The following table covers 9 crystals that contain hafnium and gives their maximum zone-centre phonon frequency without LO shift and Poisson's ratio as calculated with MACE-MPA-0 in MACE.

```
crystal    structure  max. phonon at Γ, no LO shift (cm⁻¹)  Poisson's ratio
Hf2GeC          Imm2                                   349           0.2386
HfZn4SiO8        I-4                                   792           0.3765
HfMoN2           P-6                                   452           0.3884
Hf2SiN4         Imma                                   765           0.3018
ZrHfN2O           Cm                                   686           0.3259
HfTaAlC        P-6m2                                   498           0.2496
KScHf2O6        Amm2                                   782           0.2926
Hf3Ge3N8         P-6                                   680           0.3881
LaHf2AgO6     P4/mmm                                   752           0.3163
```

At 792 cm⁻¹, the maximum zone-centre phonon frequency without LO shift of HfZn4SiO8 is the highest in the set. Hf2GeC has the lowest, 349 cm⁻¹. In this set the maximum zone-centre phonon frequency without LO shift does not follow the Poisson's ratio in any clear way. Similar Poisson's ratios, 0.3884 for HfMoN2 and 0.3881 for Hf3Ge3N8, go with distinct maximum zone-centre phonon frequencies without LO shift, 452 cm⁻¹ and 680 cm⁻¹.

These calculations do not establish that every crystal here can be made. Some exist only on paper.